## Crystals that contain barium: band gap and volume per atom

This table reports calculated band gap and volume per atom for 10 crystals that contain barium. The calculations were made with AM05 in Quantum ESPRESSO.

| crystal | structure | band gap (eV) | volume per atom (Å³) |
|---|---|---|---|
| Ba2ZrSnO6 | Fm-3m | 4.1 | 14.33 |
| BaZrO3 | cubic perovskite | 3.1 | 14.77 |
| BaPbO3 | cubic perovskite | 0.0 | 15.64 |
| BaLiP | P-6m2 | 0.7 | 24.78 |
| BaLiBi | P-6m2 | 0.3 | 32.95 |
| BaAg2Se2 | P-3m1 | 0.6 | 25.50 |
| BaTaO3 | cubic perovskite | 0.0 | 13.50 |
| BaSiO3 | Amm2 | 3.1 | 13.28 |
| BaAg2O2 | P-3m1 | 0.0 | 16.85 |
| BaSe | rock salt | 1.9 | 35.78 |

Sorting the crystals by band gap does not bring their volumes per atom into any recognizable pattern.